Survey of crystals with the rock-salt structure with respect to formation energy and shear modulus

The following table contains 13 crystals with the rock-salt structure. For each, the formation energy and shear modulus were computed with PBEsol in GPAW 26.7.0.

```
crystal  formation energy (eV/atom)  shear modulus (GPa)
GeC                           1.132                119.7
TaGe                          0.069                 65.5
InP                          -0.040                 40.5
ZrAs                         -1.158                 68.0
LaN                          -1.366                 69.4
ScAs                         -1.419                 58.4
LaP                          -1.565                 46.5
LaTe                         -1.602                 23.1
YP                           -1.698                 62.1
YN                           -1.870                130.5
ScN                          -2.084                169.3
BaS                          -2.131                 26.4
MgO                          -2.768                126.1
```

Sorting the crystals by formation energy does not bring out any consistent trend in the shear modulus.